Here are 11 crystals that contain tellurium, each with its formation energy, elastic constant C44 and elastic constant C33 as calculated by PBE. The calculations were run in VASP.

| crystal | formation energy (eV/atom) | C44 (GPa) | C33 (GPa) |
|---|---|---|---|
| Al2TeC (R3m) | 0.03 | 22.7 | 99.5 |
| Tl2Te5 (I4/m) | −0.03 | 1.9 | 33.5 |
| Hg4TeSe2S (P3m1) | −0.15 | 11.2 | 70.3 |
| Cd3SnTe4 (P4/mmm) | −0.29 | 18.6 | 91.4 |
| Pb2TeSe (P4/mmm) | −0.46 | 14.9 | 108.4 |
| Zn4Te2SeS (P3m1) | −0.55 | 20.2 | 102.2 |
| ZnBe3Te2S2 (R3m) | −0.57 | 36.7 | 140.4 |
| MgHgTeSe (P3m1) | −0.62 | 10.9 | 60.0 |
| LuTlTe2 (R-3m) | −1.00 | 23.6 | 53.0 |
| Mg6TeSe5 (P3m1) | −1.18 | 13.6 | 66.2 |
| LiNbTeO6 (R3) | −1.84 | 116.4 | 245.4 |

- Of all the crystals in the table, LiNbTeO6 has the highest elastic constant C44, at 116.4 GPa, and Tl2Te5 has the lowest, at 1.9 GPa.
- There is a general tendency in the table for a higher elastic constant C33 to go along with a higher elastic constant C44.
- Compare Pb2TeSe and LuTlTe2: the elastic constant C33 is higher for Pb2TeSe (108.4 GPa, against 53.0 GPa), while the elastic constant C44 is lower (14.9 GPa, against 23.6 GPa).

A calculation of this sort does not reveal whether all of these crystals can be synthesised. Several may exist only on paper.